Table of crystals that contain oxygen with their elastic constant C13, basal-plane lattice thermal conductivity at 300 K and elastic constant C33

The table lists the elastic constant C13, basal-plane lattice thermal conductivity at 300 K and elastic constant C33 of 10 crystals that contain oxygen, calculated with PET-MAD-S 1.6 in UPET.

```json
[
  {"crystal": "GeO2", "structure": "P3_121", "C13 (GPa)": 23.6, "basal-plane lattice thermal conductivity at 300 K (W/(m K))": 4.86, "C33 (GPa)": 106.1},
  {"crystal": "MgSiO3", "structure": "R-3c", "C13 (GPa)": 44.9, "basal-plane lattice thermal conductivity at 300 K (W/(m K))": 9.05, "C33 (GPa)": 158.1},
  {"crystal": "ZrO2", "structure": "P4_2/nmc", "C13 (GPa)": 57.4, "basal-plane lattice thermal conductivity at 300 K (W/(m K))": 5.31, "C33 (GPa)": 292.3},
  {"crystal": "CuScO2", "structure": "P6_3/mmc", "C13 (GPa)": 102.1, "basal-plane lattice thermal conductivity at 300 K (W/(m K))": 20.93, "C33 (GPa)": 411.3},
  {"crystal": "Al2O3", "structure": "R-3c", "C13 (GPa)": 106.2, "basal-plane lattice thermal conductivity at 300 K (W/(m K))": 29.71, "C33 (GPa)": 475.2},
  {"crystal": "InCuO2", "structure": "R-3m", "C13 (GPa)": 109.7, "basal-plane lattice thermal conductivity at 300 K (W/(m K))": 15.50, "C33 (GPa)": 332.9},
  {"crystal": "Ti2N2O", "structure": "I4/mmm", "C13 (GPa)": 115.1, "basal-plane lattice thermal conductivity at 300 K (W/(m K))": 24.69, "C33 (GPa)": 275.2},
  {"crystal": "MgZn4O5", "structure": "I-4m2", "C13 (GPa)": 128.7, "basal-plane lattice thermal conductivity at 300 K (W/(m K))": 40.28, "C33 (GPa)": 164.0},
  {"crystal": "SiO2", "structure": "I4_1/amd", "C13 (GPa)": 144.2, "basal-plane lattice thermal conductivity at 300 K (W/(m K))": 79.05, "C33 (GPa)": 375.9},
  {"crystal": "SnO2", "structure": "rutile", "C13 (GPa)": 146.6, "basal-plane lattice thermal conductivity at 300 K (W/(m K))": 36.07, "C33 (GPa)": 424.6}
]
```

The lowest basal-plane lattice thermal conductivity at 300 K belongs to GeO2 (4.86 W/(m K)), the highest basal-plane lattice thermal conductivity at 300 K to SiO2 (79.05 W/(m K)). Crystals with a higher basal-plane lattice thermal conductivity at 300 K mostly have a higher elastic constant C13 as well. Compare MgSiO3 with ZrO2: the basal-plane lattice thermal conductivity at 300 K is 9.05 W/(m K) for MgSiO3 and 5.31 W/(m K) for ZrO2, while the elastic constant C13 is 44.9 GPa and 57.4 GPa. So the crystal with the higher basal-plane lattice thermal conductivity at 300 K here has the lower elastic constant C13.